**Volume per atom and elastic constant C33 computed for a set of crystals of three elements**

For 18 crystals of three elements, the volume per atom and elastic constant C33 were calculated with MACE-MPA-0 using MACE, and the results are given below.

| crystal | volume per atom (Å³) | C33 (GPa) |
|---|---|---|
| NbMo7N8 (P3m1) | 10.11 | 794.88 |
| Ta2NbN3 (R32) | 10.91 | 770.35 |
| HfCrC2 (R-3m) | 10.17 | 529.81 |
| Sc2GaN3 (P-3m1) | 10.86 | 406.45 |
| Ta2WN3 (P3) | 11.02 | 398.28 |
| CdGeO3 (R-3c) | 10.76 | 288.58 |
| Zr2SeC (P6_3/mmc) | 16.64 | 243.94 |
| Zn2HgO3 (P3m1) | 14.18 | 203.40 |
| Al2CS (P-4m2) | 15.30 | 144.65 |
| Mg6CdS7 (R-3m) | 18.21 | 134.08 |
| BaHfN2 (R3m) | 20.21 | 128.06 |
| HfNbS4 (P-4m2) | 19.55 | 120.95 |
| MgZn2S3 (P3m1) | 21.23 | 119.02 |
| Cd4As2Se (P-6m2) | 31.08 | 75.07 |
| ZnPbTe2 (R-3m) | 29.19 | 73.39 |
| LiIn4Cu (I422) | 21.07 | 54.64 |
| Ge2SnPb (P-4m2) | 30.34 | 48.79 |
| Cs6I4O (R-3c) | 51.53 | 21.88 |

Crystals with a larger volume per atom mostly had a lower elastic constant C33. Ta2NbN3 and CdGeO3 did not follow this tendency. Ta2NbN3 had the larger volume per atom of the two (10.91 Å³ against 10.76 Å³), but its elastic constant C33 of 770.35 GPa was higher than the 288.58 GPa of CdGeO3. The mean volume per atom was 12.62 Å³ for the 5 crystals that contain nitrogen, and 22.25 Å³ for the rest.